Listed below are 14 point defects in crystals that contain germanium with their maximum atomic spin moment and maximum gap near the Fermi level, all calculated in Quantum ESPRESSO 7.5 with PBEsol. All structures come from an earlier relaxation with PBE.

```
crystal	crystal structure	defect	max. spin moment of an atom (μB)	max. gap near the Fermi level (eV)
SiGeO4	C222_1	12.5% N	0.5	2.6
Si5GeN8	Pm	C-doped, cell of 28 atoms	0.4	2.1
Mg2GeSnO6	R3	Sb-doped, cell of 40 atoms	0.1	1.6
LiNbGeO5	Pnma	Li-on-Nb antisite, cell of 32 atoms	1.1	2.5
Ge2Se3S	C2	Br-doped, +2% biaxial strain in the (100) plane, cell of 36 atoms	0.1	0.9
Si2GeO6	C2	Ge vacancy, cell of 35 atoms	0.7	3.4
Ge2SiN4	Cc	Ge vacancy (site 1 of 2), cell of 27 atoms	0.5	1.6
Mg2SiGeO6	Cm	Mg vacancy (6-fold site), cell of 29 atoms	0.5	2.9
MgZnGeO4	I2_12_12_1	Ge vacancy, cell of 27 atoms	0.7	1.7
GeSeS	Cc	25% Ga	0.2	1.4
BaSr2MgGe2O8	P-3m1	P-doped, cell of 28 atoms	0.3	2.1
GeAsSe	–	Ge-on-As antisite, sheet, cell of 24 atoms	0.2	1.0
GeSe2	Fdd2	16.7% Sb	0.2	0.7
Si3Ge3N8	Pm	Si vacancy (site 1 of 3), cell of 27 atoms	0.6	2.1
```

The Ge vacancy in Si2GeO6 has the largest maximum gap near the Fermi level in the table (3.4 eV). The smallest belongs to GeSe2 with 16.7% Sb (0.7 eV). As a rule, the maximum gap near the Fermi level is larger where the maximum atomic spin moment is larger, with some exceptions. The Ge vacancy in MgZnGeO4 has a larger maximum atomic spin moment than SiGeO4 with 12.5% N (0.7 μB against 0.5 μB). Its maximum gap near the Fermi level, at 1.7 eV, is nevertheless smaller than the 2.6 eV of SiGeO4 with 12.5% N. The Ge vacancy in Ge2SiN4 and P-doped BaSr2MgGe2O8 form a further exception: the Ge vacancy in Ge2SiN4 has the larger maximum atomic spin moment (0.5 μB against 0.3 μB), yet its maximum gap near the Fermi level is smaller than that of P-doped BaSr2MgGe2O8 (1.6 eV against 2.1 eV).